The table below gives the density and volume per atom of 11 crystals of three elements, as calculated with PBEsol in Quantum ESPRESSO 7.5.

| crystal | structure | density (g/cm³) | volume per atom (Å³) |
|---|---|---|---|
| TiSi5C6 | P3m1 | 3.35 | 10.7 |
| CrPbO4 | Cmmm | 7.65 | 11.7 |
| NaWO3 | cubic perovskite | 7.22 | 11.7 |
| NaTaO3 | P4/mbm | 7.02 | 11.9 |
| KFeF3 | P4/mmm | 3.72 | 13.6 |
| SrMoO4 | I4_1/a | 4.78 | 14.3 |
| BaBiO3 | R-3 | 7.95 | 16.5 |
| Au12Sn3Sb | Pmm2 | 15.91 | 18.5 |
| TaSi5Ge6 | P-4m2 | 4.80 | 21.8 |
| YAlSe3 | P6_3/mmc | 4.67 | 25.1 |
| MgHg3Te4 | Cm | 6.85 | 34.4 |

Within this set of crystals, the volume per atom shows no evident dependence on the density. The density equals the mean atomic mass divided by the volume per atom. With the mass in u and the volume in Å³, multiplication by 1.6605 gives the density in g/cm³. The values of density lie between 3.35 g/cm³, found for TiSi5C6, and 15.91 g/cm³, found for Au12Sn3Sb.